The table below lists the Poisson's ratio, longitudinal speed of sound, band gap and volume per atom of 11 crystals that contain sulfur, all of which I calculated with r2SCAN in GPAW.

```json
[
  {"crystal": "GeS", "structure": "rock salt", "Poisson's ratio": 0.19, "longitudinal speed of sound (km/s)": 5.627, "band gap (eV)": 0.00, "volume per atom (Å³)": 19.5},
  {"crystal": "Li2S", "structure": "P6_3/mmc", "Poisson's ratio": 0.24, "longitudinal speed of sound (km/s)": 6.719, "band gap (eV)": 3.61, "volume per atom (Å³)": 15.8},
  {"crystal": "SrLi2GeS4", "structure": "I-42m", "Poisson's ratio": 0.26, "longitudinal speed of sound (km/s)": 5.143, "band gap (eV)": 2.55, "volume per atom (Å³)": 21.1},
  {"crystal": "ZnAlAsS", "structure": "R3m", "Poisson's ratio": 0.27, "longitudinal speed of sound (km/s)": 5.749, "band gap (eV)": 1.81, "volume per atom (Å³)": 21.2},
  {"crystal": "NbS", "structure": "I4_1md", "Poisson's ratio": 0.27, "longitudinal speed of sound (km/s)": 6.994, "band gap (eV)": 0.00, "volume per atom (Å³)": 15.6},
  {"crystal": "ZnIn2S4", "structure": "P-42m", "Poisson's ratio": 0.28, "longitudinal speed of sound (km/s)": 4.307, "band gap (eV)": 1.95, "volume per atom (Å³)": 24.0},
  {"crystal": "Al3CuAs2S2", "structure": "P-4m2", "Poisson's ratio": 0.29, "longitudinal speed of sound (km/s)": 6.110, "band gap (eV)": 1.61, "volume per atom (Å³)": 20.6},
  {"crystal": "Zn4SeS3", "structure": "P-43m", "Poisson's ratio": 0.30, "longitudinal speed of sound (km/s)": 5.234, "band gap (eV)": 2.44, "volume per atom (Å³)": 20.2},
  {"crystal": "Ga2AgAsS2", "structure": "I-4m2", "Poisson's ratio": 0.33, "longitudinal speed of sound (km/s)": 4.703, "band gap (eV)": 0.62, "volume per atom (Å³)": 22.2},
  {"crystal": "Cs4SeS", "structure": "R-3m", "Poisson's ratio": 0.34, "longitudinal speed of sound (km/s)": 2.401, "band gap (eV)": 2.23, "volume per atom (Å³)": 47.7},
  {"crystal": "Cd3Se2S", "structure": "I-4m2", "Poisson's ratio": 0.37, "longitudinal speed of sound (km/s)": 3.800, "band gap (eV)": 1.14, "volume per atom (Å³)": 27.5}
]
```

In general I found that a larger volume per atom goes together with a higher Poisson's ratio, but not in every case. I noticed at least one case that does not fit. With 21.2 Å³, the volume per atom of ZnAlAsS is larger than the 20.2 Å³ of Zn4SeS3, but the Poisson's ratio of ZnAlAsS is lower, at 0.27 against 0.30. If I only take the 3 crystals that contain selenium, the mean Poisson's ratio is 0.34. The other crystals give a mean of 0.27. Whether all of these crystals can be made is not something calculations of this kind can show, and some are known only on paper.